**Computed formation energy and density of states near the Fermi level of crystals of space group Pm**

We calculated the formation energy and density of states near the Fermi level of 8 crystals of space group Pm. The method was PBE, and the program was CP2K 2026.2. The results fill the table below.

<table>
<tr><th>crystal</th><th>formation energy (eV/atom)</th><th>DOS within 0.2 eV of the Fermi level (states/eV per atom)</th></tr>
<tr><td>CoNiRu2Si4</td><td>-0.543</td><td>0.3</td></tr>
<tr><td>CoPt3Si2Ge2</td><td>-0.492</td><td>0.3</td></tr>
<tr><td>Ni3Pd2PtSi2</td><td>-0.448</td><td>0.5</td></tr>
<tr><td>TiTaNb3Ru5</td><td>-0.372</td><td>0.5</td></tr>
<tr><td>TiCo3Ir3Mo</td><td>-0.323</td><td>0.7</td></tr>
<tr><td>Ga2Cd3Pt3</td><td>-0.267</td><td>0.4</td></tr>
<tr><td>TiCo3Ru3Mo</td><td>-0.105</td><td>1.2</td></tr>
<tr><td>NbCo3Ru3Mo</td><td>-0.067</td><td>0.9</td></tr>
</table>

Crystals with a higher density of states near the Fermi level mostly have a higher formation energy as well. The rule is not strict, though. The tendency does not hold for Ni3Pd2PtSi2 and Ga2Cd3Pt3. With 0.5 states/eV per atom against 0.4 states/eV per atom, Ni3Pd2PtSi2 has the higher density of states near the Fermi level, but with -0.448 eV/atom against -0.267 eV/atom, its formation energy is lower.